**Minimum optical phonon frequency, elastic constant C11, formation energy and bulk modulus of crystals of space group R3m that contain phosphorus**

For 7 crystals of space group R3m that contain phosphorus we calculated minimum optical phonon frequency, elastic constant C11, formation energy and bulk modulus with PBE, using VASP, and collected the results in the table.

| crystal | min. optical phonon at Γ (cm⁻¹) | C11 (GPa) | formation energy (eV/atom) | bulk modulus (GPa) |
|---|---|---|---|---|
| InBPN | 141.6 | 230.42 | −0.147 | 124 |
| Al5As2PN2 | 54.4 | 114.36 | −0.493 | 91 |
| AlBSbP | 99.4 | 172.89 | −0.095 | 85 |
| GaBSbP | 84.7 | 175.95 | −0.043 | 82 |
| InBSbP | 64.7 | 130.77 | 0.119 | 69 |
| Ga2In3As3P2 | 34.6 | 97.73 | −0.253 | 56 |
| AlIn4As4P | 32.9 | 96.22 | −0.270 | 53 |

In most pairs, the crystal with the higher elastic constant C11 also has the higher minimum optical phonon frequency. GaBSbP and AlBSbP go against this. The elastic constant C11 is 175.95 GPa for GaBSbP and 172.89 GPa for AlBSbP, while the minimum optical phonon frequency is 84.7 cm⁻¹ for GaBSbP and 99.4 cm⁻¹ for AlBSbP, so GaBSbP has the lower minimum optical phonon frequency despite its higher elastic constant C11. Replacing one element by its heavier group neighbours, as in AlBSbP 99.4 cm⁻¹, GaBSbP 84.7 cm⁻¹, InBSbP 64.7 cm⁻¹, decreases the minimum optical phonon frequency each time. A mean minimum optical phonon frequency of 97.6 cm⁻¹ holds for the 4 crystals that contain boron, compared with 40.6 cm⁻¹ for the others.